### Elastic constant C13, elastic constant C33 and Young's modulus of crystals that contain hydrogen

The table below gives calculated values of the elastic constant C13, elastic constant C33 and Young's modulus for 9 crystals that contain hydrogen. All calculations used rev-vdW-DF2 as implemented in VASP 6.6.1.

\begin{tabular}{lrrr}
\hline
crystal & C13 (GPa) & C33 (GPa) & Young's modulus (GPa) \\
\hline
MgH2O2 (P-3m1) & 13.86 & 71 & 101.2 \\
FeH2O2 (P-3m1) & 34.11 & 75 & 79.1 \\
Zn3H4O5 (P-3m1) & 21.89 & 80 & 78.9 \\
MnH2O2 (P-3m1) & 21.43 & 59 & 76.4 \\
CaH2O2 (P-3m1) & 12.63 & 48 & 58.0 \\
Cd3H4O5 (P-3m1) & 22.63 & 67 & 50.9 \\
HO (P4\_12\_12) & 9.57 & 30 & 41.3 \\
GeH (P-3m1) & 5.64 & 13 & 39.5 \\
HS (P4\_12\_12) & 8.01 & 18 & 15.3 \\
\hline
\end{tabular}

Of all entries, FeH2O2 has the highest elastic constant C13 (34.11 GPa) and GeH the lowest (5.64 GPa). There is a clear tendency for the elastic constant C33 to be higher in crystals whose elastic constant C13 is higher. Exceptions do occur. FeH2O2 has a higher elastic constant C13 than Zn3H4O5 (34.11 GPa against 21.89 GPa), yet its elastic constant C33 is lower (75 GPa against 80 GPa).